**Calculated values of formation energy and band gap for crystals of space group Cmmm that contain thallium**

For 7 crystals of space group Cmmm that contain thallium, the table gives the formation energy and band gap as we calculate them with PBEsol, using Quantum ESPRESSO. The mean atomic mass does not come from the calculations: it follows from the formula.

```
crystal    formation energy (eV/atom)  band gap (eV)  mean atomic mass (u)
AlTl                           0.2822            0.0                115.68
TlBiI4                        -0.6582            0.8                153.49
InTl2I3                       -0.6641            0.8                150.71
TlBiBr4                       -0.8657            1.1                122.16
InTl2Cl3                      -0.9034            1.3                104.99
TlBiCl4                       -1.0058            1.5                 92.53
KAl2TlCl8                     -1.4837            3.7                 48.42
```

KAl2TlCl8 has the largest band gap in the table, 3.7 eV, and AlTl has the smallest band gap, 0.0 eV. As a tendency, the table pairs a higher formation energy with a smaller band gap.

Going down the group in the series TlBiCl4 1.5 eV, TlBiBr4 1.1 eV, TlBiI4 0.8 eV, the band gap decreases at every step. The 3 crystals that contain chlorine have a mean band gap of 2.2 eV, the others one of 0.7 eV.